**Gold-doped crystals that contain oxygen: change in volume per atom and gap between filled and empty levels**

The table holds calculated change in volume per atom and gap between filled and empty levels for 11 gold-doped crystals that contain oxygen. All runs used r2SCAN in the unnamed plane-wave code.

```
crystal    crystal structure                      defect  change in volume (%)  gap between filled and empty levels (eV)
WO3                   P4/ncc  Au-doped, cell of 32 atoms                -0.930                                       0.0
Ta2O5                   C2/c  Au-doped, cell of 42 atoms                -0.592                                       1.6
LiTaO3                   R3c  Au-doped, cell of 70 atoms                -0.317                                       2.2
Ca2SnO4                 Pbam  Au-doped, cell of 28 atoms                 0.188                                       0.6
In2O3                   R-3c  Au-doped, cell of 30 atoms                 0.357                                       0.6
BaZr2SnO6               Pmm2  Au-doped, cell of 40 atoms                 0.849                                       0.5
SrTiO3                I4/mcm  Au-doped, cell of 40 atoms                 1.347                                       0.0
BiFeO3                   R3c  Au-doped, cell of 40 atoms                 2.048                                       1.2
ZnSiO3                   R-3  Au-doped, cell of 40 atoms                 2.723                                       0.0
LiNbO3                   R3c  Au-doped, cell of 40 atoms                 3.168                                       2.6
Bi2SeO2               I4/mmm  Au-doped, cell of 25 atoms                 6.287                                       0.9
```

There is no evident trend connecting the change in volume per atom with the gap between filled and empty levels in these data.